## Point defects in crystals that contain gallium: calculated distance to the site's neighbours and change in volume per atom

The table below lists the distance to the site's neighbours and change in volume per atom of 7 point defects in crystals that contain gallium, all calculated with GFN1-xTB in tblite.

```
crystal   crystal structure                      defect  mean distance to neighbours (Å)  change in volume (%)
AlGaAsP          I2_12_12_1  Te-doped, cell of 32 atoms                             2.69                 3.362
Al2GaAs3               Imm2  Cd-doped, cell of 30 atoms                             2.68                 1.987
GaInP2                  R3m                      25% Zn                             2.50                 1.399
Ga3InAs4              P-43m  Zn-doped, cell of 32 atoms                             2.54                 0.283
Ga6BiAs5                 Cm  Zn-doped, cell of 36 atoms                             2.59                -0.416
GaAs            zinc blende  Be-doped, cell of 32 atoms                             2.34                -2.855
Ga6SbAs5               P31m  Be-doped, cell of 36 atoms                             2.35                -2.960
```

In these crystals, a larger distance to the site's neighbours generally goes along with a larger change in volume per atom. The trend does not hold for every pair. For Zn-doped Ga6BiAs5 the distance to the site's neighbours is 2.59 Å, larger than the 2.50 Å of GaInP2 with 25% Zn, but the change in volume per atom of Zn-doped Ga6BiAs5 is -0.416 %, which is smaller than the 1.399 % found for GaInP2 with 25% Zn. At 3.362 %, the change in volume per atom of Te-doped AlGaAsP is largest among these crystals, and at -2.960 %, that of Be-doped Ga6SbAs5 is smallest.